Below are 21 crystals that contain germanium with their density and formation energy. Each value was computed in VASP at the PBEsol level.

```
crystal,structure,density (g/cm³),formation energy (eV/atom)
Si7Ge3,I-4m2,3.31,0.0087
Si3GeC2,Cc,3.79,0.1012
Rb2PtGe2,P-3m1,4.14,-0.0022
Si2Ge3SnAs8,Pm,4.83,0.1674
Sc2ZnGeN4,P-6m2,4.85,-0.7429
LiLaGeP2,Pmmm,4.95,-0.7810
Si3Ge4Pb,R3m,5.15,0.1507
HfSi4Ge2C3,I-4m2,5.26,0.1729
Ba2Ge3,Imm2,5.26,-0.4818
Si3Ge2PbC2,Pmm2,5.38,0.3760
Ge5Sn4C,R3m,5.57,0.4015
Ge4SnC,P2_1,5.89,0.2933
VSiGe,I4mm,6.27,-0.3454
GeSnPb2Se2S2,Pm,6.72,-0.4395
Ge3Sn3N8,Imm2,7.01,0.0214
Ti4Co7Ge6,Im-3m,7.99,-0.5928
Pd4Si3Ge,Pmc2_1,8.14,-0.5905
NbGe2,I4/mmm,8.26,-0.3669
Ru8Si7Ge,Cm,8.32,-0.5616
Ge2Pb5C3,R3m,8.92,1.0860
Pd7Si2Ge2,P3m1,9.21,-0.4635
```

The density is highest for Pd7Si2Ge2 and lowest for Si7Ge3. The two values are 9.21 g/cm³ and 3.31 g/cm³. No clear trend links the density to the formation energy here.